For 11 films with (11-20) faces that contain silver, the table gives the surface energy, density of states near the Fermi level and mean nearest-neighbour distance that VASP 6.6.1 yields at the r2SCAN level.

```json
[
  {"crystal": "AgRu(11-20)", "crystal structure": "R-3m", "film": "8.1 Å", "surface energy (J/m²)": 1.57, "DOS within 0.2 eV of the Fermi level (states/eV per atom)": 1.2, "mean nearest-neighbour distance (Å)": 2.59},
  {"crystal": "Ag2O(11-20)", "crystal structure": "CdI2 type", "film": "6.2 Å", "surface energy (J/m²)": 1.05, "DOS within 0.2 eV of the Fermi level (states/eV per atom)": 0.7, "mean nearest-neighbour distance (Å)": 2.23},
  {"crystal": "InNiAg(11-20)", "crystal structure": "P3m1", "film": "6.6 Å", "surface energy (J/m²)": 0.95, "DOS within 0.2 eV of the Fermi level (states/eV per atom)": 0.6, "mean nearest-neighbour distance (Å)": 2.66},
  {"crystal": "BaAgF6(11-20)", "crystal structure": "R-3m", "film": "11.3 Å", "surface energy (J/m²)": 0.20, "DOS within 0.2 eV of the Fermi level (states/eV per atom)": 0.4, "mean nearest-neighbour distance (Å)": 2.08},
  {"crystal": "Cu2AgSn(11-20)", "crystal structure": "P-6m2", "film": "4.1 Å", "surface energy (J/m²)": 0.88, "DOS within 0.2 eV of the Fermi level (states/eV per atom)": 0.3, "mean nearest-neighbour distance (Å)": 2.50},
  {"crystal": "InAgSn(11-20)", "crystal structure": "P3m1", "film": "6.9 Å", "surface energy (J/m²)": 0.41, "DOS within 0.2 eV of the Fermi level (states/eV per atom)": 0.3, "mean nearest-neighbour distance (Å)": 2.81},
  {"crystal": "Cu2Ag(11-20)", "crystal structure": "P-3m1", "film": "6.7 Å", "surface energy (J/m²)": 1.23, "DOS within 0.2 eV of the Fermi level (states/eV per atom)": 0.3, "mean nearest-neighbour distance (Å)": 2.49},
  {"crystal": "CuAg(11-20)", "crystal structure": "R-3m", "film": "4.1 Å", "surface energy (J/m²)": 1.24, "DOS within 0.2 eV of the Fermi level (states/eV per atom)": 0.3, "mean nearest-neighbour distance (Å)": 2.58},
  {"crystal": "InAgSe2(11-20)", "crystal structure": "R-3m", "film": "5.9 Å", "surface energy (J/m²)": 0.64, "DOS within 0.2 eV of the Fermi level (states/eV per atom)": 0.3, "mean nearest-neighbour distance (Å)": 2.65},
  {"crystal": "AgAu(11-20)", "crystal structure": "WC type", "film": "4.3 Å", "surface energy (J/m²)": 1.05, "DOS within 0.2 eV of the Fermi level (states/eV per atom)": 0.2, "mean nearest-neighbour distance (Å)": 2.82},
  {"crystal": "Ag(11-20)", "crystal structure": "R-3m", "film": "7.2 Å", "surface energy (J/m²)": 1.03, "DOS within 0.2 eV of the Fermi level (states/eV per atom)": 0.2, "mean nearest-neighbour distance (Å)": 2.81}
]
```

We find no clear link between the density of states near the Fermi level and the surface energy in this set. Averaged over the 3 crystals that contain indium, the surface energy comes to 0.67 J/m², against 1.03 J/m² for the rest. The surface energy reaches its maximum for AgRu(11-20) (1.57 J/m²) and its minimum for BaAgF6(11-20) (0.20 J/m²).